The minimum direct gaps shown here for 8 crystals of space group R3m that contain germanium are calculated values. CP2K was used, with PBE as the method. The mean atomic mass is not a calculated result but follows from the formula.

```json
[
  {"crystal": "Si4Ge3Sn", "minimum direct gap (eV)": 0.17, "mean atomic mass (u)": 56.12},
  {"crystal": "Si5Ge9", "minimum direct gap (eV)": 0.49, "mean atomic mass (u)": 56.72},
  {"crystal": "ZrTiGe2O6", "minimum direct gap (eV)": 2.67, "mean atomic mass (u)": 38.03},
  {"crystal": "Si3Ge2", "minimum direct gap (eV)": 0.79, "mean atomic mass (u)": 45.90},
  {"crystal": "Si3Ge2C5", "minimum direct gap (eV)": 3.07, "mean atomic mass (u)": 28.96},
  {"crystal": "Si6Ge", "minimum direct gap (eV)": 1.24, "mean atomic mass (u)": 34.45},
  {"crystal": "Si7GeC8", "minimum direct gap (eV)": 3.20, "mean atomic mass (u)": 22.83},
  {"crystal": "Si5Ge3", "minimum direct gap (eV)": 0.95, "mean atomic mass (u)": 44.79}
]
```

The largest minimum direct gap in the table is found for Si7GeC8 (3.20 eV), the smallest for Si4Ge3Sn (0.17 eV). When the crystals are compared by mean atomic mass, those with the higher values are mostly found to have a smaller minimum direct gap. This does not hold for every pair. Si5Ge9 has a higher mean atomic mass than Si4Ge3Sn (56.72 u against 56.12 u), but a larger minimum direct gap (0.49 eV against 0.17 eV).